### Table of maximum zone-centre phonon frequency without LO shift, Young's modulus, longitudinal speed of sound and bulk modulus for crystals of space group P2/m

For 13 crystals of space group P2/m, the maximum zone-centre phonon frequency without LO shift, Young's modulus, longitudinal speed of sound and bulk modulus were calculated with PET-MAD-S 1.6 using UPET, and the results are collected in the following table.

| crystal | max. phonon at Γ, no LO shift (cm⁻¹) | Young's modulus (GPa) | longitudinal speed of sound (km/s) | bulk modulus (GPa) |
|---|---|---|---|---|
| Ge2Sn4Te3Se3 | 157.35 | 67 | 3.65 | 45.52 |
| Ta2NbWSe8 | 270.73 | 126 | 4.04 | 54.17 |
| TaRe2Mo | 199.79 | 209 | 4.25 | 207.28 |
| Ta6CN5 | 803.69 | 244 | 5.05 | 260.35 |
| Al3SbAs2 | 309.86 | 101 | 5.17 | 77.14 |
| ScNbMo2 | 290.08 | 167 | 5.50 | 153.79 |
| Na2LiAs3S6 | 444.50 | 93 | 5.61 | 63.47 |
| ZrHf5N6 | 515.42 | 328 | 5.63 | 225.27 |
| RuOsAs4 | 312.76 | 287 | 5.74 | 153.55 |
| Sc2InBN4 | 1563.95 | 149 | 6.51 | 107.34 |
| TiRu2WO8 | 732.18 | 247 | 6.92 | 221.61 |
| HfNbMo2N4 | 557.76 | 446 | 7.17 | 277.52 |
| YSc2InN4 | 620.56 | 295 | 7.62 | 176.27 |

In general, the maximum zone-centre phonon frequency without LO shift is higher where the longitudinal speed of sound is higher, with some exceptions. Not every pair follows this rule. With 5.74 km/s against 5.05 km/s, RuOsAs4 has a higher longitudinal speed of sound than Ta6CN5, but its maximum zone-centre phonon frequency without LO shift is lower: 312.76 cm⁻¹ compared with 803.69 cm⁻¹. Likewise, YSc2InN4 has a higher longitudinal speed of sound than Sc2InBN4 (7.62 km/s and 6.51 km/s, respectively), and yet its maximum zone-centre phonon frequency without LO shift is lower, with 620.56 cm⁻¹ compared with 1563.95 cm⁻¹. The values of longitudinal speed of sound span the interval between Ge2Sn4Te3Se3, at 3.65 km/s, and YSc2InN4, at 7.62 km/s.